## Table of static permittivity, minimum optical phonon frequency and refractive index for crystals that contain chlorine

The static permittivity, minimum optical phonon frequency and refractive index of 8 crystals that contain chlorine follow. They were calculated with the unnamed code, using r2SCAN+D3(BJ)-ATM.

```
crystal	structure	static relative permittivity	min. optical phonon at Γ (cm⁻¹)	long-wavelength refractive index
CaCl2	R-3m	5	169.3	1.6
MgCl2	R-3m	5	161.1	1.7
AlCl3	C2/m	5	119.0	1.7
Au2BrCl	I4_1md	5	27.6	2.3
CdCl2	R-3m	6	133.5	1.8
SbI3Cl8	P-1	7	40.4	2.0
SrCl2	fluorite	7	143.9	1.7
ZnCl2	R-3m	9	127.7	1.8
```

The highest minimum optical phonon frequency belongs to CaCl2, at 169.3 cm⁻¹. The lowest minimum optical phonon frequency belongs to Au2BrCl, at 27.6 cm⁻¹. In most cases a higher minimum optical phonon frequency goes with a lower refractive index. This is a tendency, not a law. An exception: CdCl2 has a higher minimum optical phonon frequency than AlCl3 (133.5 cm⁻¹ against 119.0 cm⁻¹). Its refractive index is higher all the same (1.8 against 1.7).